Calculated density and lattice parameter a for crystals with the diamond structure

For 11 crystals with the diamond structure, the density and lattice parameter a given here were computed with PBEsol, using the unnamed code.

| crystal | density (g/cm³) | a (Å) |
|---|---|---|
| Ir | 15.30 | 5.51 |
| Re | 14.13 | 5.59 |
| Hf | 9.15 | 6.38 |
| Rh | 8.52 | 5.43 |
| Pd | 7.69 | 5.68 |
| Mn | 6.27 | 4.88 |
| Cr | 5.50 | 5.01 |
| V | 4.39 | 5.36 |
| Ti | 3.78 | 5.52 |
| Y | 3.72 | 6.82 |
| Li | 0.45 | 5.88 |

No consistent pattern links the density to the lattice parameter a among these crystals. With a lattice parameter a of 5.59 Å for Re and 5.52 Å for Ti, the two are close in this respect, whereas the density is 14.13 g/cm³ for Re and 3.78 g/cm³ for Ti.